We calculate the substitution energy, change in volume per atom and distance to the site's neighbours of 14 sulfur-doped crystals with SevenNet-0, using SevenNet, and collect the results in the table below.

\begin{tabular}{lrrrrr}
\hline
crystal & crystal structure & defect & substitution energy (eV) & change in volume (\%) & mean distance to neighbours (Å) \\
\hline
LuBi2ClO4 & P4/mmm & S-doped, cell of 32 atoms & 2.3 & -2.11 & 3.5698 \\
Tl5Te3 & I4/mcm & S-doped, cell of 32 atoms & 0.0 & 2.50 & 3.5591 \\
Cd2TeSe & P3m1 & S-doped, cell of 36 atoms & 0.1 & -0.72 & 2.6230 \\
WP & I4\_1md & S-doped, cell of 36 atoms & 0.3 & 1.50 & 2.5384 \\
AlInSbP & P-4m2 & S-doped, cell of 32 atoms & -0.6 & -0.40 & 2.4295 \\
LiNbO3 & R-3 & S-doped, cell of 40 atoms & 2.9 & 2.70 & 2.4211 \\
Al2PN & C222 & S-doped, +0.8\% biaxial strain in the (110) plane, cell of 32 atoms & -1.2 & -0.25 & 2.3579 \\
ZnO & rock salt & S-doped, cell of 32 atoms & 2.4 & 3.13 & 2.3212 \\
MgF2 & P4\_2/mnm & S-doped, +1.5\% biaxial strain in the (001) plane, cell of 24 atoms & 6.3 & 3.02 & 2.3092 \\
Ti2CN & Pmmn & S-doped, cell of 32 atoms & 1.6 & 3.08 & 2.3049 \\
Si3Ge3N8 & R3 & S-doped, cell of 28 atoms & 2.1 & 3.88 & 2.1881 \\
LaCuO3 & R-3c & S-doped, cell of 40 atoms & 2.5 & 2.43 & 2.1292 \\
CaCuO2 & P4/mmm & S-doped, cell of 32 atoms & 2.4 & 3.72 & 2.0862 \\
BaGeB2O6 & R-3 & S-doped, cell of 40 atoms & 4.0 & 3.07 & 1.8057 \\
\hline
\end{tabular}

Of all entries, S-doped Si3Ge3N8 shows the largest change in volume per atom (3.88 %) and S-doped LuBi2ClO4 the smallest (-2.11 %). The change in volume per atom and the distance to the site's neighbours mostly move in opposite directions: where the change in volume per atom is larger, the distance to the site's neighbours is usually smaller. The tendency breaks for S-doped ZnO and S-doped LaCuO3. With 3.13 % against 2.43 %, the change in volume per atom of S-doped ZnO is larger, yet its distance to the site's neighbours (2.3212 Å) is larger than that of S-doped LaCuO3 (2.1292 Å). The 3 crystals that contain phosphorus have a mean change in volume per atom of 0.28 %. The others average 2.25 %.